For 11 point defects in crystals that contain platinum, the table gives the distance to the site's neighbours, change in volume per atom and substitution energy as obtained from PET-OMat-S calculations carried out with UPET.

| crystal | crystal structure | defect | mean distance to neighbours (Å) | change in volume (%) | substitution energy (eV) |
|---|---|---|---|---|---|
| NiPtSi2 | P4mm | Fe-doped, cell of 32 atoms | 2.3562 | -1.738 | 0.4 |
| Pt4Si3Ge | Pm | Co-doped, cell of 32 atoms | 2.6197 | -1.519 | 0.3 |
| PdPt5Si3 | C2 | Ni-doped, cell of 36 atoms | 2.6665 | -0.794 | 0.4 |
| PtIr | Pmmn | Cu-doped, cell of 32 atoms | 2.7507 | -0.659 | -0.2 |
| PdPtGe | P-62m | Al-doped, cell of 27 atoms | 2.6309 | -0.245 | -1.0 |
| Zr4Pd3PtSi4 | Pm | Sc-doped, cell of 24 atoms | 3.0738 | -0.008 | 0.1 |
| LiPt2Sn | P6_3/mmc | Zn-doped, cell of 32 atoms | 3.0852 | 0.145 | 0.5 |
| VPt3 | Cu3Au type | Ag-doped, cell of 32 atoms | 2.7979 | 0.455 | 1.2 |
| TiPt3 | Cu3Au type | Sc-doped, cell of 32 atoms | 2.8289 | 0.511 | -1.0 |
| PtMo3 | Pm-3n | Nb-doped, cell of 32 atoms | 2.9318 | 0.517 | -0.3 |
| ZrPtGe | half-Heusler | Lu-doped, cell of 24 atoms | 2.7599 | 0.920 | -0.1 |

The change in volume per atom ranges from -1.738 % for Fe-doped NiPtSi2 to 0.920 % for Lu-doped ZrPtGe. The change in volume per atom and the distance to the site's neighbours go roughly hand in hand: a larger change in volume per atom usually comes with a larger distance to the site's neighbours. The trend does not hold for Lu-doped ZrPtGe and Sc-doped Zr4Pd3PtSi4. With 0.920 %, Lu-doped ZrPtGe has the larger change in volume per atom (against -0.008 % for Sc-doped Zr4Pd3PtSi4), but its distance to the site's neighbours is smaller: 2.7599 Å against 3.0738 Å. One more exception involves Sc-doped TiPt3 and Zn-doped LiPt2Sn. If we compare the two, the change in volume per atom of Sc-doped TiPt3 is larger, 0.511 % against 0.145 %. Its distance to the site's neighbours, however, is smaller: 2.8289 Å for Sc-doped TiPt3 and 3.0852 Å for Zn-doped LiPt2Sn.

All defects are taken to be neutral. Their energies are given for atoms exchanged with the pure elements.